For 8 point defects in crystals that contain oxygen we calculated the gap between filled and empty levels and maximum atomic spin moment with PBE0, running VASP 6.6.1, and the results are summarised below. All structures were relaxed with PBE before these calculations.

\begin{tabular}{lrrrr}
\hline
crystal & crystal structure & defect & gap between filled and empty levels (eV) & max. spin moment of an atom (μB) \\
\hline
PbCO4 & I4\_1md & Pb vacancy, cell of 23 atoms & 1.198 & 0.451 \\
GaCuO2 & P6\_3/mmc & Ni-doped, cell of 32 atoms & 2.406 & 0.812 \\
ScZnInO4 & Imma & Mn-doped, cell of 28 atoms & 2.849 & 3.801 \\
Ca4ZnO5 & I4/m & 8.33\% Ga & 1.663 & 0.343 \\
LiInSnO4 & Pmc2\_1 & In vacancy, cell of 27 atoms & 0.000 & 0.505 \\
ZrO2 & P4\_2/nmc & Sc-doped, cell of 24 atoms & 0.000 & 0.083 \\
ZnBeO2 & P3m1 & Cu-doped, cell of 36 atoms & 3.294 & 0.738 \\
ZnCr2O4 & I4\_1/amd & H-doped, cell of 28 atoms & 2.098 & 3.422 \\
\hline
\end{tabular}

On the whole, the maximum atomic spin moment is larger where the gap between filled and empty levels is larger. One exception is Ca4ZnO5 with 8.33% Ga, whose gap between filled and empty levels of 1.663 eV is larger than the 0.000 eV of the In vacancy in LiInSnO4, whilst its maximum atomic spin moment, 0.343 μB, is smaller than 0.505 μB. Likewise, Cu-doped ZnBeO2 has a larger gap between filled and empty levels than H-doped ZnCr2O4 (3.294 eV and 2.098 eV respectively), although the maximum atomic spin moment of Cu-doped ZnBeO2, 0.738 μB, is smaller than that of H-doped ZnCr2O4, 3.422 μB. Of the crystals listed, 4 contain zinc. Their mean maximum atomic spin moment is 2.076 μB, compared with 0.463 μB for the rest. Mn-doped ScZnInO4 has the largest maximum atomic spin moment in the table (3.801 μB), and Sc-doped ZrO2 the smallest maximum atomic spin moment (0.083 μB).